Computed maximum atomic spin moment and work function of selected films that contain vanadium

The maximum atomic spin moment and work function given here for 7 films that contain vanadium are calculated values (LDA, VASP 6.6.1). The calculations used crystal structures that had been relaxed with PBEsol.

| crystal | crystal structure | film | max. spin moment of an atom (μB) | work function (eV) |
|---|---|---|---|---|
| Ti4V2Ni3(111) | – | 10 Å, V at the surface | 1.67 | 4.03 |
| VPt3(100) | I4/mmm | 5.8 Å | 1.39 | 5.32 |
| HfVO4(001) | P2_1 | 14.9 Å | 1.02 | 3.02 |
| VGe2(0001) | P6_222 | 6.6 Å | 0.88 | 4.53 |
| VCo2Sn(110) | Heusler | 8.4 Å | 0.65 | 4.76 |
| V2C(11-20) | CdI2 type | 7.2 Å | 0.44 | 4.00 |
| VFe(110) | CsCl type | 8.0 Å | 0.29 | 4.76 |

No clear relation between the work function and the maximum atomic spin moment is apparent in this table. With 5.32 eV, the work function of VPt3(100) is the largest in the set. With 3.02 eV, that of HfVO4(001) is the smallest. With work function values of 4.03 eV and 4.00 eV, Ti4V2Ni3(111) and V2C(11-20) are nearly identical in this respect, yet their maximum atomic spin moment values, 1.67 μB and 0.44 μB, differ clearly.